We begin with a table of 12 point defects in crystals that contain platinum. It shows the density of states near the Fermi level and maximum shift of a host atom of each crystal, calculated in VASP 6.6.1 with r2SCAN.

| crystal | crystal structure | defect | DOS within 0.4 eV of the Fermi level (states/eV per atom) | max. shift of a host atom (Å) |
|---|---|---|---|---|
| PtRu | WC type | Pt vacancy, cell of 35 atoms | 1.34 | 0.094 |
| Pt | fcc | Pt interstitial, cell of 28 atoms | 1.30 | 0.388 |
| PtIrMo6 | Pm-3 | Mo vacancy, cell of 31 atoms | 0.98 | 0.146 |
| CdPt3 | Cu3Au type | C interstitial, cell of 33 atoms | 0.74 | 0.071 |
| ScTaGa2Pt2 | Pmc2_1 | Ga-on-Sc antisite, cell of 24 atoms | 0.56 | 0.405 |
| BaPtSb | P-6m2 | Sb interstitial, cell of 25 atoms | 0.39 | 2.646 |
| Ga2Pt | antifluorite | Pt interstitial, cell of 25 atoms | 0.36 | 0.092 |
| Al6CuPt | P4/mmm | Cu-on-Al antisite (site 1 of 3), cell of 32 atoms | 0.35 | 0.063 |
| Al4CuPt | I422 | Cu-on-Al antisite, cell of 24 atoms | 0.34 | 0.155 |
| Al6CuPt2 | P-3m1 | Pt-on-Al antisite (next to 6 Al, 3 Cu and 1 Pt), cell of 36 atoms | 0.34 | 0.149 |
| Al3NiCuPt | P4mm | Al-on-Cu antisite, cell of 24 atoms | 0.29 | 0.227 |
| LiIn2Pt | Heusler | Pt vacancy, cell of 31 atoms | 0.24 | 0.083 |

Of the crystals in the table, the Sb interstitial in BaPtSb has the largest maximum shift of a host atom, 2.646 Å, and the Cu-on-Al antisite in Al6CuPt has the smallest, 0.063 Å. For the crystals listed, density of states near the Fermi level and maximum shift of a host atom appear to be unrelated.